We calculate the density, elastic constant C33 and Debye temperature of 15 crystals that contain cadmium with PET-MAD-S 1.6, using UPET 0.3.1, and collect the results in the table below.

| crystal | density (g/cm³) | C33 (GPa) | elastic Debye temperature (K) |
|---|---|---|---|
| Ba4CdHgSn2 (R-3m) | 6.055 | 58 | 166.1 |
| CdPbAs2 (I-42d) | 6.522 | 66 | 186.0 |
| MgCd4Te3Se2 (I-4m2) | 5.272 | 50 | 170.5 |
| MgBeCd2Te4 (P3m1) | 5.042 | 82 | 180.7 |
| Y3GaCdS7 (P6_3) | 4.360 | 101 | 332.2 |
| Mg2Cd4HgSe7 (R3m) | 5.257 | 78 | 189.9 |
| Sr2CdSe2F2 (P-4m2) | 5.124 | 82 | 278.3 |
| CdZnS2 (R3m) | 4.492 | 119 | 261.5 |
| Cd2SnPb2S5 (R3m) | 6.473 | 94 | 223.2 |
| Zn6CdTe4Se3 (R3m) | 5.538 | 99 | 230.7 |
| ZnCdSi2As4 (I-4) | 4.874 | 96 | 329.3 |
| MgZn2CdS4 (P-42m) | 3.789 | 90 | 306.9 |
| Zn2Cd2SeS3 (P3m1) | 4.750 | 118 | 252.4 |
| Cd2HgTe2S (P3m1) | 6.181 | 73 | 156.4 |
| MgCd4S5 (I-4) | 4.252 | 72 | 223.5 |

Of all entries, CdZnS2 shows the highest elastic constant C33 (119 GPa) and MgCd4Te3Se2 the lowest (50 GPa). Sort the table by elastic constant C33, and the Debye temperature mostly increases along with it. The tendency breaks for MgBeCd2Te4 and MgCd4S5. With 82 GPa against 72 GPa, the elastic constant C33 of MgBeCd2Te4 is higher, yet its Debye temperature (180.7 K) is lower than that of MgCd4S5 (223.5 K). The 5 crystals that contain zinc have a mean elastic constant C33 of 104 GPa. The others average 76 GPa.